Crystals of four elements: calculated longitudinal speed of sound, formation energy, elastic constant C12 and elastic constant C11

For 11 crystals of four elements, the longitudinal speed of sound, formation energy, elastic constant C12 and elastic constant C11 were determined by calculation. The method was PBE and the code was VASP.

```
crystal	longitudinal speed of sound (km/s)	formation energy (eV/atom)	C12 (GPa)	C11 (GPa)
KNaLi2Se2 (P4mm)	3.86	-1.183	8	54.95
AlBSbP (R3m)	6.39	-0.095	42	172.89
ScZnInO4 (R3m)	6.34	-2.181	139	230.39
KNa2PS4 (I-42m)	4.23	-0.930	14	48.32
Li2TaNbO6 (P4/m)	7.12	-2.574	105	237.87
Li2TaCo3O8 (R-3m)	6.08	-1.748	100	237.48
GaBSbP (R3m)	5.79	-0.043	40	175.95
Y2ScAlN4 (R3m)	7.81	-1.492	126	318.90
Cd3Hg2Te4Se (I-4m2)	2.94	-0.360	21	58.45
Sc2SnPbO6 (R-3)	5.82	-2.373	101	226.97
CaTiSeO2 (P3m1)	5.91	-2.444	92	138.77
```

On the whole, the data show a positive tendency, with a higher elastic constant C12 mostly found alongside a higher elastic constant C11. Li2TaNbO6 and ScZnInO4 run counter to this tendency. The elastic constant C11 of Li2TaNbO6 (237.87 GPa) exceeds that of ScZnInO4 (230.39 GPa), whereas the elastic constant C12 of Li2TaNbO6 (105 GPa) is lower than that of ScZnInO4 (139 GPa). The mean elastic constant C11 is 84.06 GPa for the 3 crystals that contain selenium and 206.10 GPa for all others.